This table holds calculated minimum direct gaps for 10 crystals that contain titanium. The calculations used HLE17 and were run in VASP. Structures were taken from an earlier relaxation with r2SCAN. The mean atomic mass needs no calculation. It is fixed by the formula.

```
crystal	mean atomic mass (u)	minimum direct gap (eV)
Ba2TiPbO6 (Fm-3m)	62.57	1.5
TiO2 (I4_1/amd)	26.62	2.5
Ba2ZrTiO6 (Fm-3m)	50.97	2.5
Ti2SiGeO8 (I-4m2)	27.04	2.5
BaTiO3 (Amm2)	46.64	2.8
Ba2TiSnO6 (Fm-3m)	53.72	2.8
TiO2 (C2/m)	26.62	2.9
TiGeO4 (Pmc2_1)	30.75	2.9
HfTiO4 (Pmc2_1)	48.39	3.0
BaTiF6 (R-3m)	37.40	4.6
```

No clear link between the minimum direct gap and the mean atomic mass is seen here. Of all crystals listed, BaTiF6 has the largest minimum direct gap (4.6 eV) and Ba2TiPbO6 the smallest (1.5 eV).